Below are the Poisson's ratio and transverse speed of sound for 7 crystals that contain barium, calculated with LDA as implemented in VASP 6.6.1.

```
crystal            structure  Poisson's ratio  transverse speed of sound (km/s)
Ba4Se3S5                  P1           0.3641                              1.67
BaSrO2                 P-6m2           0.3030                              2.62
BaSn2PbO6             P4/mmm           0.2636                              3.39
BaTaO3      cubic perovskite           0.2852                              3.40
BaSrHf2O6              Fm-3m           0.2490                              3.72
Ba3ZrHf2O9            P4/mmm           0.2483                              3.74
BaFeO3      cubic perovskite           0.2473                              3.99
```

The transverse speed of sound spans from 1.67 km/s for Ba4Se3S5 up to 3.99 km/s for BaFeO3. There is a general tendency for the Poisson's ratio to be lower where the transverse speed of sound is higher, with some exceptions. This does not hold for BaTaO3 and BaSn2PbO6: the transverse speed of sound of BaTaO3 is higher (3.40 km/s compared with 3.39 km/s), but its Poisson's ratio is higher, 0.2852 against 0.2636.